Computed minimum direct gaps for crystals of space group Cmcm

For 7 crystals of space group Cmcm, we calculated the minimum direct gaps with PBEsol, using Quantum ESPRESSO, and the results are collected in the table below. The column for mean atomic mass is derived from each formula and does not depend on the calculations. Whether all of these crystals can be made is not something these calculations reveal, and some of them have so far existed only on paper.

```
crystal    mean atomic mass (u)  minimum direct gap (eV)
MgAl2O4                   20.32                    5.093
LiH2IO                    30.37                    3.693
Na2Ge2Se5                 65.12                    1.590
MgCdHF3                   32.45                    4.499
LiH2ClO                   12.08                    5.505
Na2CrO4                   23.14                    2.826
LiH2BrO                   20.97                    4.516
```

The largest minimum direct gap in the table belongs to LiH2ClO (5.505 eV), and the smallest belongs to Na2Ge2Se5 (1.590 eV). There is a broad tendency for the minimum direct gap to be smaller in crystals whose mean atomic mass is higher. The trend does not hold for MgCdHF3 and Na2CrO4. Although the mean atomic mass of MgCdHF3, 32.45 u, is higher than that of Na2CrO4, 23.14 u, its minimum direct gap is larger, at 4.499 eV against 2.826 eV. The series LiH2ClO 5.505 eV, LiH2BrO 4.516 eV, LiH2IO 3.693 eV differs only in one element, which descends its group, and the minimum direct gap falls with each step.